Density of states near the Fermi level, Drude plasma energy and c-axis product of resistivity and mean free path of crystals that contain rhenium

Unnamed-code calculations with r2SCAN gave the density of states near the Fermi level, Drude plasma energy and c-axis product of resistivity and mean free path of the 9 crystals that contain rhenium tabulated below.

| crystal | structure | DOS within 0.2 eV of the Fermi level (states/eV per atom) | Drude plasma energy (eV) | c-axis product of resistivity and mean free path (×10⁻¹⁶ Ω m²) |
|---|---|---|---|---|
| NbRe2 | CdI2 type | 0.746 | 8.33 | 5.8 |
| NbRe2 | I4/mmm | 0.695 | 7.81 | 7.5 |
| Re2W3 | R-3m | 0.640 | 7.88 | 7.7 |
| Pt3Re | I4/mmm | 0.628 | 5.96 | 16.0 |
| ReC2 | P6_3/mmc | 0.386 | 7.57 | 5.9 |
| Ga2Re | P6_3/mmc | 0.331 | 3.66 | 20.8 |
| Al2Re | P6_3/mmc | 0.319 | 3.62 | 40.2 |
| ReB2 | R-3m | 0.262 | 6.19 | 12.7 |
| ReB2 | P6_3/mmc | 0.196 | 6.19 | 6.3 |

Crystals with a higher Drude plasma energy mostly have a smaller c-axis product of resistivity and mean free path. Against this, Re2W3 has a higher Drude plasma energy than ReC2 (7.88 eV against 7.57 eV) but a larger c-axis product of resistivity and mean free path (7.7 ×10⁻¹⁶ Ω m² against 5.9 ×10⁻¹⁶ Ω m²). The c-axis product of resistivity and mean free path ranges from 5.8 ×10⁻¹⁶ Ω m² for NbRe2 (CdI2 type) to 40.2 ×10⁻¹⁶ Ω m² for Al2Re.